# Calculated minimum direct gaps of crystals of space group I-42d

Below are the minimum direct gaps of 8 crystals of space group I-42d. The values come from HSE06@PBE calculations done in GPAW 26.7.0, not from measurement. The geometries used here come from an earlier relaxation with PBE. The column with the mean atomic mass needs no calculation, since the formula fixes it.

```
crystal  mean atomic mass (u)  minimum direct gap (eV)
SnS2                       61                     2.85
SiS2                       31                     4.43
La2PbS4                    88                     3.60
GeS2                       46                     3.59
MgSiN2                     20                     4.97
LiPN2                      16                     5.97
ZrSi2N4                    29                     4.60
Cd2SiO4                    45                     3.06
```

In most cases, the crystal with the larger minimum direct gap has the lower mean atomic mass. An example that does not fit is La2PbS4, whose minimum direct gap (3.60 eV) is larger than that of Cd2SiO4 (3.06 eV), although its mean atomic mass (88 u) is higher than that of Cd2SiO4 (45 u).